# Distance to the site's neighbours and change in volume per atom across a set of nitrogen-doped crystals

Each row of the table is one of 14 nitrogen-doped crystals, and the columns give the distance to the site's neighbours and change in volume per atom. These values were obtained by calculation with PET-OMat-S+D3(BJ) in UPET 0.3.1.

| crystal | crystal structure | defect | mean distance to neighbours (Å) | change in volume (%) |
|---|---|---|---|---|
| MgSnO2 | Cm | N-doped, cell of 32 atoms | 2.18 | -3.329 |
| In4TeSe2S | P3m1 | N-doped, cell of 32 atoms | 2.17 | -2.827 |
| GaInSeS | P-6m2 | N-doped, cell of 32 atoms | 1.97 | -2.725 |
| Sn2SeS3 | P3m1 | N-doped, cell of 24 atoms | 2.20 | -2.392 |
| HfSnS4 | P-3m1 | N-doped, cell of 24 atoms | 2.07 | -2.380 |
| ZrSnSe2S2 | P3m1 | N-doped, cell of 24 atoms | 2.18 | -2.175 |
| WMoTeS3 | P3m1 | N-doped, cell of 24 atoms | 2.05 | -1.553 |
| ZrHfTiS6 | P3m1 | N-doped, cell of 36 atoms | 2.07 | -1.221 |
| Al2CS | R3m | N-doped, −3.6% biaxial strain in the (0001) plane, cell of 28 atoms | 1.94 | -0.492 |
| SnO | Pmn2_1 | N-doped, cell of 32 atoms | 2.15 | -0.485 |
| MgZnW2O8 | P2 | N-doped, cell of 24 atoms | 1.88 | 0.597 |
| Al2GaInO6 | Cm | N-doped, cell of 30 atoms | 2.04 | 0.699 |
| K2TaNbO6 | P4/mmm | N-doped, cell of 30 atoms | 2.00 | 0.716 |
| In2SiGeO7 | Cm | N-doped, cell of 33 atoms | 1.73 | 1.215 |

There is a tendency here, though not a strict law. A larger change in volume per atom generally goes with a smaller distance to the site's neighbours. Not every pair follows this rule. N-doped SnO has a larger change in volume per atom than N-doped GaInSeS (-0.485 % against -2.725 %), yet its distance to the site's neighbours is larger: 2.15 Å against 1.97 Å. We can also point to N-doped Al2GaInO6 and N-doped Al2CS as an exception. The values of change in volume per atom are 0.699 % and -0.492 %, so N-doped Al2GaInO6 has the larger change in volume per atom. Its distance to the site's neighbours, though, is larger than that of N-doped Al2CS, with 2.04 Å against 1.94 Å. Of all the crystals listed, N-doped Sn2SeS3 has the largest distance to the site's neighbours and N-doped In2SiGeO7 the smallest distance to the site's neighbours, with 2.20 Å and 1.73 Å. If we take only the crystals that contain tin, there are 5 of them, and their mean distance to the site's neighbours is 2.16 Å. The remaining ones come to 1.98 Å.